**Results for crystals with the Heusler structure (lattice parameter a, Fermi velocity and density of states near the Fermi level)**

For this table I ran CP2K with PBE on 16 crystals with the Heusler structure and took their lattice parameter a, Fermi velocity and density of states near the Fermi level from the output.

```
crystal   a (Å)  mean Fermi velocity (×10⁵ m/s)  DOS within 0.2 eV of the Fermi level (states/eV per atom)
Zr2HfIn  7.0859                           2.282                                                      1.452
Ru2ReSi  6.0700                           2.399                                                      1.381
Zr2HfAl  6.9330                           2.545                                                      1.388
Zr2HfGa  6.8990                           2.620                                                      1.296
Li2TiAl  6.2041                           3.364                                                      0.585
Ti2PtMo  6.2878                           3.452                                                      0.377
MnRh2Sn  6.3438                           4.199                                                      0.459
Sc2ZnPt  6.6313                           4.448                                                      0.567
MnNi2Sn  6.1103                           4.737                                                      0.625
LuYCu2   6.8906                           5.206                                                      0.535
Li2MnSn  6.5193                           5.637                                                      0.459
PtWGe2   6.2884                           6.426                                                      0.293
AlGaNi2  5.8177                           6.951                                                      0.446
MnAg2Sn  6.7454                           7.491                                                      0.316
LiAlAg2  6.3475                          12.304                                                      0.273
Zn2AgAu  6.3618                          14.125                                                      0.244
```

There is a loose tendency for crystals with a higher Fermi velocity to have a lower density of states near the Fermi level. An exception I noticed is LuYCu2: its Fermi velocity of 5.206 ×10⁵ m/s is above the 3.452 ×10⁵ m/s of Ti2PtMo, but its density of states near the Fermi level, 0.535 states/eV per atom, is higher than the 0.377 states/eV per atom I get for Ti2PtMo. MnNi2Sn and MnRh2Sn likewise do not fit. Although the Fermi velocity of MnNi2Sn is higher (4.737 ×10⁵ m/s versus 4.199 ×10⁵ m/s), MnNi2Sn has a density of states near the Fermi level of 0.625 states/eV per atom, which is higher than the 0.459 states/eV per atom I got for MnRh2Sn.